Table of change in volume per atom and distance to the site's neighbours for point defects in crystals that contain selenium

We consider 13 point defects in crystals that contain selenium. Their change in volume per atom and distance to the site's neighbours were computed in GPAW 26.7.0 at the r2SCAN level and are listed below.

| crystal | crystal structure | defect | change in volume (%) | mean distance to neighbours (Å) |
|---|---|---|---|---|
| Ba3SeS2 | P-6m2 | 8.33% La | -2.435 | 3.0515 |
| Cd3Hg3SeS5 | P3m1 | 20% Bi | 5.746 | 2.9168 |
| Cd3Hg3TeSe5 | P3m1 | 16.7% In | 1.052 | 2.8398 |
| CdSe | wurtzite | 25% Sb | 3.519 | 2.8196 |
| LiYSe2 | R-3m | 25% Zr | -3.359 | 2.7605 |
| Mg2Cd4Se3S3 | P-3m1 | 25% Ag | -1.327 | 2.7427 |
| Cr2CdSe4 | spinel | In-doped, cell of 28 atoms | 1.052 | 2.6138 |
| ZnCdSe2 | P3m1 | Ga-doped, cell of 32 atoms | 1.349 | 2.5791 |
| Zn4Te2SeS | Amm2 | 25% Cu | -3.245 | 2.4623 |
| MgZnCd2Se4 | Amm2 | Al-doped, cell of 32 atoms | 0.428 | 2.4298 |
| TlCu2Se2 | I4/mmm | 25% S | -2.174 | 2.3351 |
| TiSn3Se4S4 | Cm | 25% P | 12.596 | 2.3079 |
| Li2Se3C | P6_3/mcm | 16.7% B | 0.716 | 1.9520 |

The change in volume per atom spans a range from -3.359 % for LiYSe2 with 25% Zr to 12.596 % for TiSn3Se4S4 with 25% P. The table gives no sign of a clear link between the distance to the site's neighbours and the change in volume per atom. In distance to the site's neighbours, TlCu2Se2 with 25% S and TiSn3Se4S4 with 25% P are nearly alike, at 2.3351 Å and 2.3079 Å. In change in volume per atom they differ clearly, at -2.174 % and 12.596 %.